Overview of Debye temperature and mean nearest-neighbour distance in crystals that contain rubidium

For 13 crystals that contain rubidium, the Debye temperature and mean nearest-neighbour distance were calculated with MACE-MPA-0 in MACE. The results are given below.

```
crystal              structure  elastic Debye temperature (K)  mean nearest-neighbour distance (Å)
RbCa4AsO3                P-6m2                            243                                 2.40
RbAsO3        cubic perovskite                            558                                 2.13
CsRb5Au2Ge8               Pmm2                            141                                 2.94
Rb6BiAs                 P4/mmm                            106                                 3.78
Cs5RbBr2O2              I4/mmm                            156                                 3.11
RbK3SeS4                   R3m                            176                                 2.77
CsRbPb2Br6              Pmn2_1                            103                                 3.14
RbBiSe2                   R-3m                            180                                 3.12
Rb2PtH4                 I4/mmm                            165                                 2.04
Rb2NaTi2AgO6                C2                            287                                 2.11
RbVF3         cubic perovskite                            413                                 2.31
Rb2TaNbO6               P4/mmm                            571                                 2.21
RbGaTe2               P6_3/mmc                            169                                 3.08
```

In general, a larger mean nearest-neighbour distance goes with a lower Debye temperature in this table. One exception is RbCa4AsO3 compared with Rb2PtH4. Its mean nearest-neighbour distance of 2.40 Å exceeds the 2.04 Å of Rb2PtH4, while its Debye temperature of 243 K is higher than the 165 K of Rb2PtH4. RbAsO3 and Rb2NaTi2AgO6 have nearly the same mean nearest-neighbour distance (2.13 Å and 2.11 Å) but clearly different Debye temperature (558 K and 287 K). Across the table, Rb6BiAs is at the top end of the mean nearest-neighbour distance range with 3.78 Å, and Rb2PtH4 is at the bottom end with 2.04 Å.